The table lists the volume per atom, band gap and formation energy of 11 crystals of space group I-4, calculated with r2SCAN in the unnamed plane-wave code. No calculation is needed for the mean atomic mass, which is determined by the formula.

```
crystal      volume per atom (Å³)  band gap (eV)  mean atomic mass (u)  formation energy (eV/atom)
ZrHfTi2O8                   10.68           3.66                  41.1                     -3.5372
Zr2GeSnO8                   11.00           4.29                  41.8                     -2.7673
Al2CuAuS4                   19.55           1.69                  55.3                     -0.8584
AgPbBO4                     13.94           0.00                  55.7                     -1.2631
InAg2BS4                    20.22           1.47                  58.7                     -0.4702
Li2CdSiSe4                  24.31           2.94                  58.8                     -0.9671
AgAuRe2O8                   13.98           1.63                  67.1                     -1.2596
Cd2SiGeAs4                  24.60           0.59                  78.2                     -0.1820
InAu2BS4                    19.85           0.36                  81.0                     -0.2899
ZnCuAgSnSe4                 24.66           0.00                  83.9                     -0.4419
CuAgHgSiTe4                 29.71           0.19                 113.8                     -0.1429
```

- There is a broad tendency for the band gap to fall as the mean atomic mass rises, with some exceptions.
- The tendency does not hold for Cd2SiGeAs4 and AgPbBO4. Although Cd2SiGeAs4 has a higher mean atomic mass (78.2 u, against 55.7 u for AgPbBO4), its band gap of 0.59 eV is larger than the 0.00 eV of AgPbBO4.
- The 5 crystals that contain silver have a mean band gap of 0.66 eV. For the remainder the mean is 2.25 eV.